For 9 crystals of space group P4/mmm that contain oxygen, the density, formation energy and volume per atom were calculated with rev-vdW-DF2 using VASP, and the results are given below.

```
crystal	density (g/cm³)	formation energy (eV/atom)	volume per atom (Å³)
ZnCu2WO4	8.8	-0.6909	10.367
CdCuO2	7.4	-0.8415	11.693
ZnCdO2	7.1	-1.0772	12.277
LuAl2GaO6	6.6	-2.5526	9.893
LiInO2	6.1	-1.5165	10.423
MgCdO2	5.7	-1.6723	12.321
KGaO2	3.9	-1.4932	14.851
Mg2ZnO3	2.9	-2.0481	15.501
MgO	2.1	-2.4855	16.072
```

Where the density is higher, the volume per atom is usually smaller. The tendency does not hold for CdCuO2 and LuAl2GaO6. With 7.4 g/cm³ against 6.6 g/cm³, CdCuO2 leads in density, while its volume per atom of 11.693 Å³ is larger than the 9.893 Å³ of LuAl2GaO6. Density is mean atomic mass divided by volume per atom. For CdCuO2 the mean atomic mass is 51.99 u, for LuAl2GaO6 it is 39.47 u. This larger mass more than offsets the larger volume per atom of CdCuO2, which makes CdCuO2 the denser crystal. ZnCdO2 and LiInO2 also break the tendency: ZnCdO2 has the higher density, 7.1 g/cm³ compared with 6.1 g/cm³, while its volume per atom of 12.277 Å³ is larger than the 10.423 Å³ of LiInO2. Although ZnCdO2 has more volume per atom than LiInO2, its density is higher. Its mean atomic mass of 52.45 u, compared with 38.44 u for LiInO2, accounts for this, as density equals mean atomic mass over volume per atom. Of all entries, ZnCu2WO4 has the highest density, 8.8 g/cm³, and MgO the lowest, 2.1 g/cm³. The 3 crystals that contain magnesium have a mean density of 3.6 g/cm³, the others a mean of 6.7 g/cm³.